### A look at density and formation energy across crystals of space group Imm2 that contain arsenic

Below you'll find the density and formation energy of 9 crystals of space group Imm2 that contain arsenic. Everything was calculated in UPET 0.3.1 at the PET-OMat-S level.

```
crystal     density (g/cm³)  formation energy (eV/atom)
Al3Sb2As               3.97                      −0.243
Al2InAs3               4.30                      −0.392
KLaAs                  4.38                      −0.569
CaZrSi2As2             4.47                      −0.313
Ga5As3P2               4.67                      −0.362
AlGa2Sb2As             4.83                      −0.214
RbLaAs                 4.84                      −0.450
CsLaAs                 5.19                      −0.371
GaIn2As3               5.25                      −0.257
```

Between density and formation energy there's no clear relation in this table. Density increases step by step as one element moves down its group: KLaAs 4.38 g/cm³, RbLaAs 4.84 g/cm³, CsLaAs 5.19 g/cm³.